# Values of volume per atom and density in crystals of space group P-6m2

For 13 crystals of space group P-6m2, the table reports the volume per atom and density as calculated with PBE in VASP. The mean atomic mass listed here derives from the formula and needs no calculation.

```
crystal,mean atomic mass (u),volume per atom (Å³),density (g/cm³)
B2P3,23,18.94,2.0
Be3Te4,77,39.05,3.3
AlO2,20,9.87,3.3
Si2P,29,14.50,3.3
Zn3BH3,30,10.99,4.5
Y5F,77,27.61,4.6
Sr2TeO,80,26.95,4.9
ScGa3Te,76,24.31,5.2
WSi4,59,17.67,5.6
LaPSe4,81,22.64,5.9
Cd3N2,73,16.50,7.4
Zr2W,122,20.31,10.0
Hf7S,160,21.15,12.6
```

In most pairs of crystals, the one with the higher mean atomic mass also has the larger volume per atom. Hf7S runs against this trend. Its mean atomic mass is higher than that of Be3Te4 (160 u against 77 u), yet its volume per atom is smaller (21.15 Å³ against 39.05 Å³). The volume per atom ranges from 9.87 Å³ for AlO2 to 39.05 Å³ for Be3Te4.